We ran LDA calculations in Quantum ESPRESSO 7.5 for 10 crystals that contain calcium. The table shows the resulting minimum optical phonon frequency, formation energy and band gap.

<table>
<tr><th>crystal</th><th>structure</th><th>min. optical phonon at Γ (cm⁻¹)</th><th>formation energy (eV/atom)</th><th>band gap (eV)</th></tr>
<tr><td>CaF2</td><td>fluorite</td><td>279</td><td>−4.22</td><td>7.358</td></tr>
<tr><td>Sr2CaF6</td><td>P-3m1</td><td>85</td><td>−4.19</td><td>6.864</td></tr>
<tr><td>CaZrSeO2</td><td>P4/mmm</td><td>−240</td><td>−2.72</td><td>1.832</td></tr>
<tr><td>CaHF</td><td>half-Heusler</td><td>281</td><td>−2.47</td><td>4.415</td></tr>
<tr><td>Ca2PCl</td><td>R-3m</td><td>112</td><td>−1.82</td><td>1.086</td></tr>
<tr><td>Ca2PBr</td><td>R-3m</td><td>88</td><td>−1.76</td><td>1.215</td></tr>
<tr><td>CaZnSeS</td><td>P3m1</td><td>−32</td><td>−1.23</td><td>1.751</td></tr>
<tr><td>CaRh2P2</td><td>I4/mmm</td><td>104</td><td>−1.08</td><td>0.000</td></tr>
<tr><td>CaFe2AsP</td><td>I4mm</td><td>191</td><td>−0.86</td><td>0.000</td></tr>
<tr><td>CaPb3</td><td>Cu3Au type</td><td>46</td><td>−0.40</td><td>0.000</td></tr>
</table>

Knowing the minimum optical phonon frequency of a crystal in this table does not help you guess its formation energy. CaZrSeO2 has the lowest minimum optical phonon frequency of all entries. CaHF has the highest minimum optical phonon frequency.

Check the table for negative frequencies. Each one is an imaginary frequency. When you find one, the structure is not stable in this form.